## Computed values for crystals that contain oxygen: mean nearest-neighbour distance, band gap and density

The mean nearest-neighbour distance, band gap and density of 11 crystals that contain oxygen are shown below. They were computed with VASP at the PBE level. The column for mean atomic mass is taken from the formula of each crystal. It is not a calculated result.

```
crystal	structure	mean atomic mass (u)	mean nearest-neighbour distance (Å)	band gap (eV)	density (g/cm³)
Li7AgO4	R-3m	18	1.8316	2.20	2.371
SiGeO4	P-3m1	27	1.6602	3.66	2.376
BNO4	P3_121	15	1.4085	5.06	3.143
Li2CdSiO4	C222_1	27	1.8019	2.89	3.748
NaLiTi2O4	C2/m	24	2.0994	0.00	3.912
Al2O3	Pbcn	20	1.8756	5.31	3.953
ScGaSnO5	P2/m	39	1.9682	2.08	5.023
SiGe3Sn4O16	Pmm2	41	1.9037	1.03	6.147
Nb2CO	P3m1	53	2.0243	0.00	6.432
HfNb3O8	C2/m	49	2.0515	0.00	6.636
In2O3	C2/m	56	2.1107	0.74	6.691
```

The mean nearest-neighbour distance and the band gap tend to move in opposite directions. A larger mean nearest-neighbour distance usually goes with a smaller band gap. Al2O3 and SiGeO4 are an exception. Al2O3 has the larger mean nearest-neighbour distance (1.8756 Å against 1.6602 Å). Yet its band gap is larger, at 5.31 eV against 3.66 eV. The comparison of In2O3 with Nb2CO also runs against the tendency. The mean nearest-neighbour distance of In2O3 is 2.1107 Å, and that of Nb2CO is 2.0243 Å. The band gap of In2O3, however, is larger, at 0.74 eV compared with 0.00 eV.